The table lists the mean nearest-neighbour distance and formation energy of 7 crystals that contain tin, calculated with r2SCAN in VASP 6.6.1.

| crystal | mean nearest-neighbour distance (Å) | formation energy (eV/atom) |
|---|---|---|
| GeSn4PbS6 (C2/m) | 2.683 | −0.40 |
| Cu5AuSn6 (P-3m1) | 2.617 | −0.02 |
| Sn4PbS5 (I4/mmm) | 2.805 | −0.45 |
| Si3Sn2 (C2/m) | 2.455 | 0.12 |
| SrSn6N8 (Imm2) | 2.067 | 0.04 |
| Si9Sn7 (P3m1) | 2.526 | 0.25 |
| Si3Ge4Sn8Pb (P3m1) | 2.599 | 0.19 |

Sn4PbS5 has the largest mean nearest-neighbour distance in the table, 2.805 Å. SrSn6N8 has the smallest mean nearest-neighbour distance, 2.067 Å. As a tendency, the mean nearest-neighbour distance is smaller where the formation energy is higher. Compare Si9Sn7 and SrSn6N8: Si9Sn7 has the higher formation energy (0.25 eV/atom, 0.04 eV/atom), but the larger mean nearest-neighbour distance (2.526 Å, 2.067 Å).